Crystals that contain nitrogen: minimum optical phonon frequency and shear modulus

The following table gives minimum optical phonon frequency and shear modulus for 13 crystals that contain nitrogen. Each value is a calculated one. The method is PBE, and the program is the unnamed code.

| crystal | min. optical phonon at Γ (cm⁻¹) | shear modulus (GPa) |
|---|---|---|
| YScN2 (C2) | 79.13 | 129.3 |
| Sc5InN6 (P2/m) | 119.90 | 135.0 |
| Sc6AlN7 (C2/m) | -62.77 | 151.9 |
| Mg3Zn3N4 (P2/m) | 41.62 | 40.4 |
| ScAl2InN4 (P3m1) | 84.94 | 66.5 |
| Al2GaAsN2 (Imm2) | 118.33 | 66.8 |
| ZrHfN2 (P4/nmm) | 112.65 | 153.1 |
| Y3In2N5 (R-3m) | 65.46 | 81.7 |
| Sc4AlGaN6 (C2/m) | 120.97 | 125.8 |
| Hf3Ti2N5 (C2/m) | 106.34 | 158.6 |
| Zr2N2O (I4/mmm) | 168.64 | 39.0 |
| Sc4AlInN6 (C2/m) | 126.17 | 127.6 |
| Zn2GeSnN4 (Pc) | 103.83 | 77.7 |

The shear modulus ranges from 39.0 GPa for Zr2N2O to 158.6 GPa for Hf3Ti2N5. The minimum optical phonon frequency and the shear modulus show no clear relation in this table. Sc5InN6 and Al2GaAsN2 have nearly the same minimum optical phonon frequency, 119.90 cm⁻¹ and 118.33 cm⁻¹. Their shear modulus differs clearly: 135.0 GPa against 66.8 GPa.

The table lists imaginary frequencies as negative numbers. Any such mode means the structure is not stable as given. Not all of these crystals may be possible to make. The calculations do not settle this, and some exist only on paper.